The band gaps in this table were calculated for 10 crystals of space group P2_1/m with HSE06@PBE. The calculations were run in GPAW 26.7.0. Before these calculations, the structures were relaxed with PBE. The mean atomic mass follows from the formula, so it is not a calculated result.

```
crystal    mean atomic mass (u)  band gap (eV)
CsPH2O4                      29            6.8
NaGeI3                       95            3.0
NaHO                         13            4.6
LaLuS3                       82            2.8
BaTeCNCl                     65            3.5
LaLuSe3                     110            2.3
HfSnO4                       60            3.9
Ge2SiN4                      33            4.1
Y2Si2O7                      31            6.9
Li4H3ClO3                    10            6.4
```

- The band gap is largest for Y2Si2O7 and smallest for LaLuSe3, with values of 6.9 eV and 2.3 eV.
- Crystals with a higher mean atomic mass mostly have a smaller band gap.
- Y2Si2O7 goes against this trend. Its mean atomic mass is higher than that of NaHO, 31 u against 13 u. Yet its band gap is larger, 6.9 eV against 4.6 eV.
- The 5 crystals that contain oxygen have a mean band gap of 5.7 eV, and the others one of 3.1 eV.